Table of density and volume per atom for crystals of space group P-4m2

Values of density and volume per atom are given for 12 crystals of space group P-4m2. They were obtained from WC calculations run in GPAW 26.7.0. Unlike the other columns, the mean atomic mass requires no calculation beyond the formula.

\begin{tabular}{lrrr}
\hline
crystal & mean atomic mass (u) & density (g/cm³) & volume per atom (Å³) \\
\hline
GaAlSb2 & 85 & 4.9 & 28.8 \\
ZnBeTe2 & 82 & 5.5 & 24.8 \\
Cu2ICl & 72 & 5.3 & 22.6 \\
Al3AgAs2Se2 & 62 & 4.4 & 23.6 \\
GaAlAs2 & 62 & 4.5 & 23.0 \\
GeSnC2 & 54 & 6.4 & 13.9 \\
Al2AsP & 40 & 3.1 & 21.7 \\
Mg2SeS & 40 & 2.7 & 24.3 \\
GaAlP2 & 40 & 3.2 & 20.5 \\
SnSiO4 & 35 & 5.6 & 10.5 \\
GaAlN2 & 31 & 4.6 & 11.2 \\
Si7C & 26 & 2.5 & 17.3 \\
\hline
\end{tabular}

Of the crystals listed, GaAlSb2 has the largest volume per atom (28.8 Å³) and SnSiO4 the smallest (10.5 Å³). Crystals with a higher mean atomic mass tend to have a larger volume per atom. The trend does not hold for Cu2ICl relative to Mg2SeS: mean atomic mass 72 u against 40 u, volume per atom 22.6 Å³ against 24.3 Å³. The crystal with the higher mean atomic mass thus has the smaller volume per atom.